### Films that contain germanium: minimum direct gap and electron affinity

This table summarizes calculated values of minimum direct gap and electron affinity for 6 films that contain germanium. Each value comes from rSCAN, as implemented in GPAW. All calculations start from crystal structures that were first relaxed with PBEsol.

| crystal | crystal structure | film | minimum direct gap (eV) | electron affinity (eV) |
|---|---|---|---|---|
| Ge4Br(111) | – | 13 Å, H-capped, Br at the surface | 0.5 | 5.2 |
| Ge4H(111) | – | 13 Å, H-capped, H at the surface | 0.6 | 4.0 |
| Mg4Be2Ge3(111) | – | 11 Å, Be at the surface | 0.9 | 4.5 |
| Mg2Ge(111) | – | 11 Å, Mg at the surface | 1.2 | 2.7 |
| SiGe(11-20) | R-3m | 5.9 Å, H-capped | 1.7 | 3.2 |
| Si2Ge(11-20) | P3m1 | 3.9 Å, H-capped | 2.4 | 2.9 |

In terms of electron affinity, the table spans from Mg2Ge(111), at 2.7 eV, up to Ge4Br(111), at 5.2 eV. In most cases, a crystal with a larger minimum direct gap than another has a smaller electron affinity. Among the departures from this tendency is Mg4Be2Ge3(111). Its minimum direct gap of 0.9 eV exceeds the 0.6 eV of Ge4H(111), whereas its electron affinity (4.5 eV) is larger than the 4.0 eV found for Ge4H(111).